Mean nearest-neighbour distance, band gap and electron affinity of films that contain titanium

We ran PBEsol calculations in Quantum ESPRESSO 7.5 for 17 films that contain titanium. The table shows the resulting mean nearest-neighbour distance, band gap and electron affinity.

```json
[
  {"crystal": "TiSiO4(100)", "crystal structure": "Pmn2_1", "film": "4.2 Å", "mean nearest-neighbour distance (Å)": 1.7082, "band gap (eV)": 0.566, "electron affinity (eV)": 6.0},
  {"crystal": "TiGeO4(100)", "crystal structure": "Cmmm", "film": "12.8 Å", "mean nearest-neighbour distance (Å)": 1.8520, "band gap (eV)": 1.588, "electron affinity (eV)": 6.0},
  {"crystal": "TiSnO4(100)", "crystal structure": "Pmn2_1", "film": "7.7 Å", "mean nearest-neighbour distance (Å)": 1.9114, "band gap (eV)": 1.515, "electron affinity (eV)": 4.7},
  {"crystal": "CaTiO3(001)", "crystal structure": "Pnma", "film": "10.7 Å", "mean nearest-neighbour distance (Å)": 1.9467, "band gap (eV)": 2.763, "electron affinity (eV)": 3.4},
  {"crystal": "TiSiC2(11-20)", "crystal structure": "P6_3mc", "film": "6.4 Å", "mean nearest-neighbour distance (Å)": 1.8668, "band gap (eV)": 0.833, "electron affinity (eV)": 3.7},
  {"crystal": "TiZnO3(0001)", "crystal structure": "R-3", "film": "18.4 Å", "mean nearest-neighbour distance (Å)": 1.8931, "band gap (eV)": 3.134, "electron affinity (eV)": 3.3},
  {"crystal": "MgTiO3(11-20)", "crystal structure": "R-3", "film": "5.1 Å", "mean nearest-neighbour distance (Å)": 1.8818, "band gap (eV)": 3.236, "electron affinity (eV)": 3.6},
  {"crystal": "MgTi2O5(001)", "crystal structure": "Cmcm", "film": "15.0 Å", "mean nearest-neighbour distance (Å)": 1.8557, "band gap (eV)": 2.264, "electron affinity (eV)": 3.9},
  {"crystal": "SrTiO3(100)", "crystal structure": "I4/mcm", "film": "8.2 Å", "mean nearest-neighbour distance (Å)": 1.9924, "band gap (eV)": 2.468, "electron affinity (eV)": 3.7},
  {"crystal": "Sr2TiSnO6(100)", "crystal structure": "I4/m", "film": "8.4 Å", "mean nearest-neighbour distance (Å)": 2.0358, "band gap (eV)": 2.476, "electron affinity (eV)": 3.8},
  {"crystal": "TiS2(110)", "crystal structure": "I-42d", "film": "7.6 Å", "mean nearest-neighbour distance (Å)": 2.2500, "band gap (eV)": 1.111, "electron affinity (eV)": 5.5},
  {"crystal": "CdTiO3(10-11)", "crystal structure": "R-3", "film": "17.4 Å", "mean nearest-neighbour distance (Å)": 1.9265, "band gap (eV)": 2.762, "electron affinity (eV)": 3.5},
  {"crystal": "ZrTiO4(001)", "crystal structure": "C2/m", "film": "12.9 Å", "mean nearest-neighbour distance (Å)": 1.8960, "band gap (eV)": 3.046, "electron affinity (eV)": 5.2},
  {"crystal": "Ti2O3(100)", "crystal structure": "Pnma", "film": "3.9 Å", "mean nearest-neighbour distance (Å)": 1.9450, "band gap (eV)": 0.379, "electron affinity (eV)": 4.1},
  {"crystal": "MgTiBi2O6(11-20)", "crystal structure": "R-3", "film": "5.6 Å", "mean nearest-neighbour distance (Å)": 1.9624, "band gap (eV)": 3.106, "electron affinity (eV)": 2.2},
  {"crystal": "Li2TiO3(010)", "crystal structure": "Immm", "film": "3.9 Å", "mean nearest-neighbour distance (Å)": 1.9475, "band gap (eV)": 3.366, "electron affinity (eV)": 2.7},
  {"crystal": "TiO2(001)", "crystal structure": "P2_1/c", "film": "4.9 Å", "mean nearest-neighbour distance (Å)": 1.8112, "band gap (eV)": 2.850, "electron affinity (eV)": 4.6}
]
```

- ZrTiO4(001) has a band gap of 3.046 eV and MgTiBi2O6(11-20) one of 3.106 eV. Their electron affinity values, 5.2 eV and 2.2 eV, lie well apart.
- A larger band gap mostly goes with a smaller electron affinity here.
- ZrTiO4(001) breaks the pattern when set beside TiSiC2(11-20). Its band gap is larger (3.046 eV against 0.833 eV). Its electron affinity, however, is larger (5.2 eV against 3.7 eV).
- The tendency also fails for TiGeO4(100) and Ti2O3(100). TiGeO4(100) has a larger band gap than Ti2O3(100) (1.588 eV vs. 0.379 eV). Its electron affinity, however, is larger than that of Ti2O3(100) (6.0 eV vs. 4.1 eV).
- The 3 crystals that contain magnesium have a mean electron affinity of 3.2 eV. The others average 4.3 eV.